## Films with (110) faces: mean nearest-neighbour distance and surface energy

This section treats 8 films with (110) faces. The table gives their mean nearest-neighbour distance and surface energy, each computed with PET-OMAD-S in UPET.

| crystal | crystal structure | film | mean nearest-neighbour distance (Å) | surface energy (J/m²) |
|---|---|---|---|---|
| CsCl(110) | CsCl type | 14.1 Å | 3.4800 | 0.157 |
| GaCuTe2(110) | I-42d | 8.6 Å | 2.5363 | 0.364 |
| Sn(110) | I4_1/amd | 8.4 Å | 2.9737 | 0.620 |
| InP(110) | zinc blende | 22.9 Å | 2.5344 | 0.695 |
| LiLu2Pt(110) | Heusler | 4.8 Å | 2.7833 | 1.116 |
| ScAlN2(110) | P4/mmm | 8.7 Å | 2.0649 | 1.155 |
| WMoSi4(110) | P4/mmm | 9.1 Å | 2.5323 | 2.199 |
| BP(110) | zinc blende | 4.8 Å | 1.9077 | 2.225 |

On the whole, the mean nearest-neighbour distance falls as the surface energy rises, although the trend admits exceptions. One exception concerns Sn(110) and GaCuTe2(110): Sn(110) has the higher surface energy, 0.620 J/m² compared with 0.364 J/m², but its mean nearest-neighbour distance, 2.9737 Å, is larger than the 2.5363 Å of GaCuTe2(110). CsCl(110) shows the largest mean nearest-neighbour distance in the table (3.4800 Å), while BP(110) shows the smallest (1.9077 Å).